## Results for crystals of space group I-42d that contain tellurium: lattice parameter a and density

The lattice parameter a and density of 8 crystals of space group I-42d that contain tellurium were obtained from SevenNet-l3i5 calculations performed with SevenNet and are collected in the table. The mean atomic mass was determined from the formula of each crystal, not from the calculations.

| crystal | a (Å) | mean atomic mass (u) | density (g/cm³) |
|---|---|---|---|
| AlAuTe2 | 6.35 | 120 | 6.33 |
| In2SnTe | 6.78 | 119 | 5.11 |
| InCuTe2 | 6.28 | 108 | 5.76 |
| MnCdTe2 | 6.49 | 106 | 5.13 |
| MgCdTe2 | 6.57 | 98 | 4.59 |
| SiTe2 | 6.51 | 94 | 4.37 |
| LiInTe2 | 6.53 | 94 | 4.59 |
| AlCuTe2 | 6.08 | 86 | 5.13 |

Where the density is higher, the lattice parameter a is mostly smaller. Not every pair fits. For In2SnTe the density is 5.11 g/cm³ and the lattice parameter a is 6.78 Å. For SiTe2 they are 4.37 g/cm³ and 6.51 Å. The lattice parameter a of In2SnTe is larger, although its density is higher. A further exception is observed for AlAuTe2 and AlCuTe2: the density of AlAuTe2 is higher (6.33 g/cm³ against 5.13 g/cm³), but its lattice parameter a is larger than that of AlCuTe2 (6.35 Å against 6.08 Å). Of all entries, In2SnTe has the largest lattice parameter a and AlCuTe2 the smallest, with 6.78 Å and 6.08 Å respectively.